Table of work function and density of states near the Fermi level for single layers

Calculated values of work function and density of states near the Fermi level are tabulated for 7 single layers. The method is PBE and the program GPAW 26.7.0.

| crystal | work function (eV) | DOS within 0.2 eV of the Fermi level (states/eV per atom) |
|---|---|---|
| HfTe2 | 4.754 | 0.2 |
| LaLuTe6 | 4.854 | 0.2 |
| NbRuS4 | 5.043 | 0.3 |
| ZrHfMoSe6 | 5.303 | 0.4 |
| TaWMo2Se8 | 5.360 | 0.5 |
| TaNbMo2Se8 | 5.457 | 0.6 |
| ZrHfVSe6 | 5.512 | 0.5 |

Splitting the table, the 4 crystals that contain selenium average 0.5 states/eV per atom in density of states near the Fermi level, while the others average 0.2 states/eV per atom. The density of states near the Fermi level and the work function tend to rise together. The tendency does not hold for TaNbMo2Se8 and ZrHfVSe6. Although TaNbMo2Se8 has the higher density of states near the Fermi level of the two (0.6 states/eV per atom, 0.5 states/eV per atom), its work function of 5.457 eV is smaller than the 5.512 eV of ZrHfVSe6.